### Elastic constant C33, minimum optical phonon frequency and formation energy of crystals that contain tantalum

Below are 10 crystals that contain tantalum with their elastic constant C33, minimum optical phonon frequency and formation energy. All values were calculated in MACE 0.3.16 at the MACE-MPA-0 level.

```
crystal    structure  C33 (GPa)  min. optical phonon at Γ (cm⁻¹)  formation energy (eV/atom)
TaCo3Ru2        P3m1        353                               50                      0.1685
Ta3Cr5        P4/mmm        365                               53                      0.0211
TaMoC2         P-3m1        716                               94                     -0.1903
TiTaCo9W        P4mm        328                               92                     -0.1949
Ta2Al3Ni        R-3m        350                              102                     -0.4536
TaMnB4           R3m        514                              172                     -0.5142
TaMoN2        P4/mmm        510                             -231                     -0.5265
ZrTa2SiC2      P-3m1        268                               71                     -0.5836
HfTa2CN2       P-3m1        440                               70                     -1.2030
ZrTa2N3       I4/mmm        462                               85                     -1.2190
```

Plotted against the elastic constant C33, the minimum optical phonon frequency would show no clear pattern for these entries. Negative values in the phonon table stand for imaginary frequencies. These show that the structure is not stable in this form.